## Computed volumes per atom of crystals of two elements

Calculated volumes per atom are given here for 15 crystals of two elements. The method is vdW-DF-cx, and the program is VASP 6.6.1. No calculation enters the mean atomic mass. It is fixed by the composition.

```
crystal              volume per atom (Å³)  mean atomic mass (u)
SiSn (rock salt)                   22.088                 73.40
AlIr (CsCl type)                   13.482                109.60
SnTe (rock salt)                   31.445                123.16
HfN (NiAs type)                    11.430                 96.25
TaC (rock salt)                    11.055                 96.48
Ta2Pt (I4/mcm)                     17.389                185.66
ScCu3 (I4/mmm)                     13.788                 58.90
Sn7C (P-43m)                       29.653                105.37
GeSn (Imm2)                        29.231                 95.67
CaY (CsCl type)                    34.144                 64.49
Si7Sn (Amm2)                       21.824                 39.41
Si3Sn (Fmm2)                       24.683                 50.74
Cu3Ge (I4/mmm)                     12.387                 65.82
TiCu (CsCl type)                   14.164                 55.71
NaAg2 (cubic Laves)                20.383                 79.58
```

Of the crystals in the table, CaY has the largest volume per atom, at 34.144 Å³. The smallest volume per atom belongs to TaC, at 11.055 Å³. The mean atomic mass does not follow the volume per atom in any clear way here. Split the table by whether the crystals contain tin. The 6 that do have a mean volume per atom of 26.487 Å³. The others have a mean of 16.469 Å³.